Mean nearest-neighbour distance and Fermi velocity across crystals that contain titanium

The table below lists the mean nearest-neighbour distance and Fermi velocity of 10 crystals that contain titanium, calculated with PBE in CP2K 2026.2.

```
crystal,structure,mean nearest-neighbour distance (Å),mean Fermi velocity (×10⁵ m/s)
LuTiN2,P4/mmm,2.247,5.80
TiTaSi2,Immm,2.577,5.43
TiGa2Ag,P4/mmm,2.822,4.75
TiW,Cmmm,2.750,4.01
TiNi2Ag,Heusler,2.611,3.39
TiNbC,R3m,2.136,3.25
HfTiC,R3m,2.175,3.14
TiNi2Au,Heusler,2.609,3.06
Ti2N,R-3m,2.080,2.95
MgTi,CsCl type,2.926,2.05
```

No clear relation between Fermi velocity and mean nearest-neighbour distance shows up in this table. LuTiN2 has the highest Fermi velocity in the set, at 5.80 ×10⁵ m/s, while the lowest Fermi velocity belongs to MgTi, at 2.05 ×10⁵ m/s.